## A table of bulk modulus, elastic constant C11, density and volume per atom for crystals of space group R32 that contain oxygen

For this table we took 8 crystals of space group R32 that contain oxygen and ran rigid-ion Morse calculations in LAMMPS to get their bulk modulus, elastic constant C11, density and volume per atom.

<table>
<tr><th>crystal</th><th>bulk modulus (GPa)</th><th>C11 (GPa)</th><th>density (g/cm³)</th><th>volume per atom (Å³)</th></tr>
<tr><td>SiO2</td><td>65</td><td>67</td><td>2.1</td><td>16.2</td></tr>
<tr><td>GeO2</td><td>51</td><td>51</td><td>2.9</td><td>20.3</td></tr>
<tr><td>MgSiO3</td><td>215</td><td>340</td><td>3.7</td><td>9.1</td></tr>
<tr><td>Ca6Ti2ZnCoO12</td><td>115</td><td>184</td><td>4.1</td><td>12.1</td></tr>
<tr><td>AlFeO3</td><td>253</td><td>437</td><td>4.9</td><td>8.9</td></tr>
<tr><td>MgGeO3</td><td>197</td><td>327</td><td>4.9</td><td>9.8</td></tr>
<tr><td>MnSnO3</td><td>145</td><td>234</td><td>6.1</td><td>12.0</td></tr>
<tr><td>CoSnO3</td><td>153</td><td>254</td><td>6.6</td><td>11.4</td></tr>
</table>

We ranked the crystals by volume per atom and then by elastic constant C11 and got one order as the exact mirror of the other, crystal for crystal.